## Tabulated formation energy, minimum optical phonon frequency, elastic constant C13 and volume per atom of crystals of space group P-3m1 that contain selenium

The following table contains calculated values of the formation energy, minimum optical phonon frequency, elastic constant C13 and volume per atom for 7 crystals of space group P-3m1 that contain selenium. The calculations were performed in GPAW with PBE+D3(BJ).

```
crystal   formation energy (eV/atom)  min. optical phonon at Γ (cm⁻¹)  C13 (GPa)  volume per atom (Å³)
GeSeS                          -0.26                             29.0      15.44                 20.78
GeSnSe4                        -0.25                             27.7      22.55                 23.41
ZrHfSe4                        -1.34                             26.6       9.44                 24.26
GaInSeS                        -0.55                             19.9      12.20                 25.21
In2SeS                         -0.54                             19.8      13.96                 27.62
GaInTeSe                       -0.35                             19.2      13.31                 29.40
GaInSe2                        -0.50                             18.1      11.30                 26.84
```

Of the crystals in the table, GeSnSe4 has the highest elastic constant C13, at 22.55 GPa, and ZrHfSe4 has the lowest, at 9.44 GPa. As a rule, though not without exceptions, the crystals with the higher elastic constant C13 are also those with the higher formation energy. The tendency is not followed by GaInSeS and GaInSe2. Here GaInSeS has the higher elastic constant C13, 12.20 GPa compared with 11.30 GPa, while its formation energy of -0.55 eV/atom is lower than the value of -0.50 eV/atom for GaInSe2.